We computed the minimum optical phonon frequency and maximum zone-centre phonon frequency without LO shift of 14 crystals of four elements at the PBEsol level in the unnamed plane-wave code, and the table gathers the values. Unlike the calculated values, the mean atomic mass comes from the formula rather than from the calculations.

```json
[
  {"crystal": "MgHfAl2O6", "structure": "R3", "mean atomic mass (u)": 35.28, "min. optical phonon at Γ (cm⁻¹)": 196, "max. phonon at Γ, no LO shift (cm⁻¹)": 699},
  {"crystal": "Ga3BP3N", "structure": "Cm", "mean atomic mass (u)": 40.86, "min. optical phonon at Γ (cm⁻¹)": 79, "max. phonon at Γ, no LO shift (cm⁻¹)": 776},
  {"crystal": "Sr2ZrTiO6", "structure": "I4/m", "mean atomic mass (u)": 41.03, "min. optical phonon at Γ (cm⁻¹)": -35, "max. phonon at Γ, no LO shift (cm⁻¹)": 807},
  {"crystal": "ScAl2Ga3P6", "structure": "P3m1", "mean atomic mass (u)": 41.16, "min. optical phonon at Γ (cm⁻¹)": 20, "max. phonon at Γ, no LO shift (cm⁻¹)": 450},
  {"crystal": "Mg2GaAgS4", "structure": "I-42m", "mean atomic mass (u)": 44.31, "min. optical phonon at Γ (cm⁻¹)": 60, "max. phonon at Γ, no LO shift (cm⁻¹)": 352},
  {"crystal": "K2TaNbO6", "structure": "Fm-3m", "mean atomic mass (u)": 44.80, "min. optical phonon at Γ (cm⁻¹)": -114, "max. phonon at Γ, no LO shift (cm⁻¹)": 899},
  {"crystal": "BaSrGe2O6", "structure": "Fm-3m", "mean atomic mass (u)": 46.62, "min. optical phonon at Γ (cm⁻¹)": 71, "max. phonon at Γ, no LO shift (cm⁻¹)": 727},
  {"crystal": "ZrHfNb2N4", "structure": "P-6m2", "mean atomic mass (u)": 63.94, "min. optical phonon at Γ (cm⁻¹)": 92, "max. phonon at Γ, no LO shift (cm⁻¹)": 648},
  {"crystal": "Y2TaP3O", "structure": "Immm", "mean atomic mass (u)": 66.81, "min. optical phonon at Γ (cm⁻¹)": -111, "max. phonon at Γ, no LO shift (cm⁻¹)": 578},
  {"crystal": "Zn4CdSe4S", "structure": "Imm2", "mean atomic mass (u)": 72.19, "min. optical phonon at Γ (cm⁻¹)": 44, "max. phonon at Γ, no LO shift (cm⁻¹)": 292},
  {"crystal": "La2TaN3O", "structure": "Immm", "mean atomic mass (u)": 73.83, "min. optical phonon at Γ (cm⁻¹)": -293, "max. phonon at Γ, no LO shift (cm⁻¹)": 661},
  {"crystal": "GaInAu2S4", "structure": "I-4", "mean atomic mass (u)": 88.34, "min. optical phonon at Γ (cm⁻¹)": -25, "max. phonon at Γ, no LO shift (cm⁻¹)": 328},
  {"crystal": "Al2CuAgTe4", "structure": "I-4", "mean atomic mass (u)": 91.97, "min. optical phonon at Γ (cm⁻¹)": 43, "max. phonon at Γ, no LO shift (cm⁻¹)": 317},
  {"crystal": "MgCdPb2Sb4", "structure": "I-4", "mean atomic mass (u)": 129.77, "min. optical phonon at Γ (cm⁻¹)": 26, "max. phonon at Γ, no LO shift (cm⁻¹)": 253}
]
```

The maximum zone-centre phonon frequency without LO shift ranges from 253 cm⁻¹ for MgCdPb2Sb4 to 899 cm⁻¹ for K2TaNbO6. On the whole, the maximum zone-centre phonon frequency without LO shift falls as the mean atomic mass rises.

Compare K2TaNbO6 and MgHfAl2O6. K2TaNbO6 has the higher mean atomic mass, 44.80 u against 35.28 u, yet the maximum zone-centre phonon frequency without LO shift of K2TaNbO6, at 899 cm⁻¹, is higher than the 699 cm⁻¹ of MgHfAl2O6. Although their mean atomic mass is nearly identical, 44.31 u for Mg2GaAgS4 and 44.80 u for K2TaNbO6, the two differ clearly in maximum zone-centre phonon frequency without LO shift, with 352 cm⁻¹ and 899 cm⁻¹. The 6 crystals that contain oxygen have a mean maximum zone-centre phonon frequency without LO shift of 728 cm⁻¹, compared with 427 cm⁻¹ for the rest. Where the table shows a negative phonon frequency, that frequency is in fact imaginary, and the structure is not stable in the form computed here.